# Maximum atomic spin moment, mean nearest-neighbour distance and surface energy computed for films with (11-20) faces

For 6 films with (11-20) faces, the table reports maximum atomic spin moment, mean nearest-neighbour distance and surface energy as obtained from calculations with PBE. These calculations were carried out in GPAW.

| crystal | crystal structure | film | max. spin moment of an atom (μB) | mean nearest-neighbour distance (Å) | surface energy (J/m²) |
|---|---|---|---|---|---|
| CoCu(11-20) | R-3m | 3.7 Å | 1.9 | 2.376 | 1.97 |
| MnB2(11-20) | P6/mmm | 6.0 Å | 2.4 | 1.867 | 2.31 |
| CrAuO2(11-20) | R-3m | 6.1 Å | 2.7 | 1.963 | 1.13 |
| FePd(11-20) | R-3m | 8.1 Å | 3.0 | 2.570 | 1.65 |
| MnBi(11-20) | NiAs type | 4.3 Å | 3.5 | 2.757 | 0.56 |
| MnCrTe2(11-20) | R3m | 6.6 Å | 4.0 | 2.656 | 0.32 |

Crystals with a higher surface energy tend to have a smaller maximum atomic spin moment. The trend does not hold for MnB2(11-20) relative to CoCu(11-20). The surface energy is higher for MnB2(11-20) (2.31 J/m²) than for CoCu(11-20) (1.97 J/m²). The maximum atomic spin moment of MnB2(11-20) (2.4 μB) is nonetheless larger than that of CoCu(11-20) (1.9 μB). MnB2(11-20) shows the highest surface energy in the table, with 2.31 J/m². MnCrTe2(11-20) lies at the other end, with 0.32 J/m².